**Films with (110) faces: band gap, ionisation energy and electron affinity**

For 8 films with (110) faces, band gap, ionisation energy and electron affinity were computed with SIESTA 5.4.2 at the LDA level and are collected below.

\begin{tabular}{lrrrrr}
\hline
crystal & crystal structure & film & band gap (eV) & ionisation energy (eV) & electron affinity (eV) \\
\hline
GaAs(110) & zinc blende & 8.0 Å & 0.987 & 5.10 & 4.12 \\
HgSe(110) & zinc blende & 4.3 Å & 1.504 & 5.46 & 3.96 \\
Si(110) & diamond & 5.8 Å, H-capped & 1.405 & 4.97 & 3.57 \\
MgO(110) & – & 7 Å, Mg at the surface & 1.965 & 4.63 & 2.67 \\
ScAlN2(110) & P4/mmm & 8.5 Å & 1.167 & 3.73 & 2.56 \\
SnC(110) & zinc blende & 5.3 Å, H-capped & 2.282 & 4.80 & 2.52 \\
SrSe(110) & rock salt & 19.7 Å & 1.820 & 3.91 & 2.09 \\
NaH(110) & rock salt & 8.5 Å & 2.480 & 3.95 & 1.47 \\
\hline
\end{tabular}

We find the smallest band gap for GaAs(110), 0.987 eV, and the largest for NaH(110), 2.480 eV. A larger band gap mostly goes with a smaller electron affinity, though not in every case. This does not hold for HgSe(110) and ScAlN2(110): HgSe(110) has the larger band gap (1.504 eV against 1.167 eV), but its electron affinity is larger (3.96 eV against 2.56 eV).